Crystals that contain tin: density and mean nearest-neighbour distance

Ran 11 crystals that contain tin in CP2K with LDA. The table lists the resulting density and mean nearest-neighbour distance. Mean atomic mass was taken from the chemical formula. No calculation involved.

```
crystal      structure  mean atomic mass (u)  density (g/cm³)  mean nearest-neighbour distance (Å)
SiGe4SnN8           Pm                  39.2              5.3                               1.8013
SiSn3O8           Cmmm                  42.7              6.7                               1.8900
Si3SnC2           P321                  37.8              4.5                               1.8962
CaCuSnO3          P4mm                  45.1              5.3                               2.0636
Ge11Sn5           P3m1                  87.0              5.7                               2.5033
Ge2Sn             P3m1                  88.0              5.7                               2.5116
Si2Ge2Sn3Pb       Fmm2                  95.6              5.9                               2.5274
CdSnAs2           Aem2                  95.2              5.8                               2.5740
GeSn3Se8         P-3m1                  88.4              6.1                               2.6285
MgSn5Se6          Cmm2                  91.0              5.9                               2.7841
Sn3P2            Pn-3m                  83.6              5.2                               2.7949
```

Sn3P2 has the largest mean nearest-neighbour distance in the table, 2.7949 Å. SiGe4SnN8 has the smallest, 1.8013 Å. Crystals with a higher mean atomic mass mostly have a larger mean nearest-neighbour distance too. Not without exceptions. Not all pairs follow. For Si2Ge2Sn3Pb, mean atomic mass is 95.6 u and mean nearest-neighbour distance is 2.5274 Å. For Sn3P2, mean atomic mass is 83.6 u and mean nearest-neighbour distance is 2.7949 Å. So the higher mean atomic mass comes with the smaller mean nearest-neighbour distance here. These calculations do not show whether all of these crystals can be made. Some exist only on paper.